For 14 crystals that contain boron, the table gives the formation energy and elastic constant C11 as obtained from PBE calculations carried out with CP2K 2026.2. No calculation enters the mean atomic mass. It follows from the formula of each crystal.

<table>
<tr><th>crystal</th><th>structure</th><th>formation energy (eV/atom)</th><th>mean atomic mass (u)</th><th>C11 (GPa)</th></tr>
<tr><td>Sc3PbB</td><td>Pm-3m</td><td>-0.546</td><td>71</td><td>181</td></tr>
<tr><td>AlBSb2</td><td>R3m</td><td>0.306</td><td>70</td><td>113</td></tr>
<tr><td>InBSbP</td><td>P3m1</td><td>0.147</td><td>70</td><td>133</td></tr>
<tr><td>InBSbP</td><td>R3m</td><td>0.119</td><td>70</td><td>129</td></tr>
<tr><td>Sc3SnB</td><td>Pm-3m</td><td>-0.620</td><td>53</td><td>191</td></tr>
<tr><td>BSbP2</td><td>P3m1</td><td>0.240</td><td>49</td><td>141</td></tr>
<tr><td>InBP2</td><td>R3m</td><td>0.133</td><td>47</td><td>112</td></tr>
<tr><td>InBP2</td><td>P-4m2</td><td>0.041</td><td>47</td><td>167</td></tr>
<tr><td>GaBP2</td><td>P3m1</td><td>-0.158</td><td>36</td><td>204</td></tr>
<tr><td>LuB6</td><td>Pm-3m</td><td>-0.292</td><td>34</td><td>441</td></tr>
<tr><td>YB6</td><td>Pm-3m</td><td>-0.408</td><td>22</td><td>455</td></tr>
<tr><td>BP</td><td>zinc blende</td><td>-0.464</td><td>21</td><td>342</td></tr>
<tr><td>AlBPN</td><td>P3m1</td><td>-0.799</td><td>21</td><td>362</td></tr>
<tr><td>CaB6</td><td>Pm-3m</td><td>-0.406</td><td>15</td><td>427</td></tr>
</table>

There is a general tendency in the table for the elastic constant C11 to be lower when the mean atomic mass is higher. The trend does not hold for Sc3PbB and InBP2 (R3m). With 71 u, Sc3PbB has the higher mean atomic mass (against 47 u for InBP2 (R3m)), but its elastic constant C11 is higher: 181 GPa against 112 GPa. The highest elastic constant C11 in the table belongs to YB6 (455 GPa), the lowest to InBP2 (R3m) (112 GPa).